**Maximum shift of a host atom and defect formation energy calculated for oxygen interstitials in crystals that contain oxygen**

The table below gives the maximum shift of a host atom and defect formation energy of 7 oxygen interstitials in crystals that contain oxygen. All values were obtained from MACE-MPA-0+D3(BJ) calculations carried out in MACE.

| crystal | crystal structure | defect | max. shift of a host atom (Å) | defect formation energy (eV) |
|---|---|---|---|---|
| SiO2 | P3_221 | O interstitial, cell of 28 atoms | 0.87 | 2.08 |
| Al2GaInO6 | P-3m1 | O interstitial, cell of 31 atoms | 0.70 | 1.90 |
| ZrHf2TiO8 | I-42m | O interstitial, cell of 25 atoms | 0.67 | 1.84 |
| HfO2 | P2_1/c | O interstitial, cell of 25 atoms | 0.60 | 1.64 |
| HfGeO4 | Cmmm | O interstitial, cell of 25 atoms | 0.71 | 1.42 |
| LiNbO2 | P6_3/mmc | O interstitial, cell of 33 atoms | 0.26 | 0.43 |
| LiH2BrO | Cmcm | O interstitial, cell of 41 atoms | 0.42 | 0.32 |

Of the crystals considered, the O interstitial in SiO2 has the highest defect formation energy, at 2.08 eV, whereas the O interstitial in LiH2BrO, at 0.32 eV, has the lowest. A larger maximum shift of a host atom is, on the whole, accompanied by a higher defect formation energy. This tendency is not without exceptions. The O interstitial in HfGeO4 has a larger maximum shift of a host atom than the O interstitial in ZrHf2TiO8 (0.71 Å against 0.67 Å), yet its defect formation energy is lower (1.42 eV against 1.84 eV). Only neutral defects are considered, and atoms are taken from or returned to the pure elements.